Table of maximum gap near the Fermi level and distance to the site's neighbours for silicon-doped crystals

Calculated values, PBE in the unnamed plane-wave code: maximum gap near the Fermi level and distance to the site's neighbours for 11 silicon-doped crystals, one row per crystal.

```
crystal	crystal structure	defect	max. gap near the Fermi level (eV)	mean distance to neighbours (Å)
ZnSnP2	P-4m2	Si-doped, cell of 32 atoms	0.226	2.49
AlGa5As6	R3	Si-doped, cell of 24 atoms	0.364	2.43
Y2ScAlN4	R-3m	Si-doped, cell of 32 atoms	0.495	2.54
Al2Ga5As6P	R3m	Si-doped, cell of 42 atoms	0.535	2.43
Al2Ga2AsP3	Cm	Si-doped, cell of 32 atoms	1.142	2.41
BP	zinc blende	Si-doped, cell of 54 atoms	1.177	2.18
AlGaInN3	Cm	Si-doped, cell of 36 atoms	1.404	1.80
AlInO3	R3c	Si-doped, cell of 40 atoms	2.092	1.85
InBO3	R-3c	Si-doped, cell of 40 atoms	2.147	1.60
Al5HO8	P6_3mc	Si-doped, cell of 28 atoms	3.126	2.03
CsPH2O4	P2_1/m	Si-doped, cell of 32 atoms	4.834	1.64
```

Si-doped Y2ScAlN4 has the largest distance to the site's neighbours in the table (2.54 Å), and Si-doped InBO3 has the smallest distance to the site's neighbours (1.60 Å). On the whole the distance to the site's neighbours falls as the maximum gap near the Fermi level rises, with some exceptions. I note Si-doped Al5HO8 as an exception. Against Si-doped AlGaInN3, it has the larger maximum gap near the Fermi level (3.126 eV against 1.404 eV), while its distance to the site's neighbours is larger (2.03 Å against 1.80 Å).